# Mean nearest-neighbour distance and surface energy of films with (11-20) faces

The 13 films with (11-20) faces in the table come with their mean nearest-neighbour distance and surface energy. These are PET-MAD-S 1.6 results from UPET.

| crystal | crystal structure | film | mean nearest-neighbour distance (Å) | surface energy (J/m²) |
|---|---|---|---|---|
| SrAlGa(11-20) | P-6m2 | 8.7 Å | 2.80 | 1.11 |
| InPb(11-20) | R-3m | 10.5 Å | 3.22 | 0.38 |
| Al2GaSb3(11-20) | P3m1 | 6.5 Å | 2.65 | 0.65 |
| In5As3P2(11-20) | R3m | 4.2 Å | 2.54 | 0.52 |
| Cd5Te2Se2S(11-20) | R3m | 4.5 Å | 2.60 | 0.26 |
| CdHgS2(11-20) | R3m | 8.3 Å | 2.48 | 0.33 |
| Si3Ge3Sn2C2(11-20) | R3m | 7.5 Å | 2.13 | 0.67 |
| WMo2N3(11-20) | P-6m2 | 5.7 Å | 2.08 | 2.09 |
| TaSiC2(11-20) | R3m | 4.8 Å | 1.88 | 2.22 |
| InAuSb2(11-20) | R3m | 6.8 Å | 2.69 | 0.34 |
| CuScO2(11-20) | P6_3/mmc | 6.5 Å | 1.86 | 1.20 |
| LaCoO3(11-20) | R-3c | 10.8 Å | 1.98 | 1.49 |
| NbN(11-20) | WC type | 4.4 Å | 2.11 | 3.20 |

- Of all entries, InPb(11-20) has the largest mean nearest-neighbour distance, 3.22 Å. CuScO2(11-20) has the smallest one, 1.86 Å.
- Crystals with a larger mean nearest-neighbour distance mostly have a lower surface energy.
- SrAlGa(11-20) breaks the pattern when set beside CdHgS2(11-20). Its mean nearest-neighbour distance is larger (2.80 Å against 2.48 Å). Its surface energy, however, is higher (1.11 J/m² against 0.33 J/m²).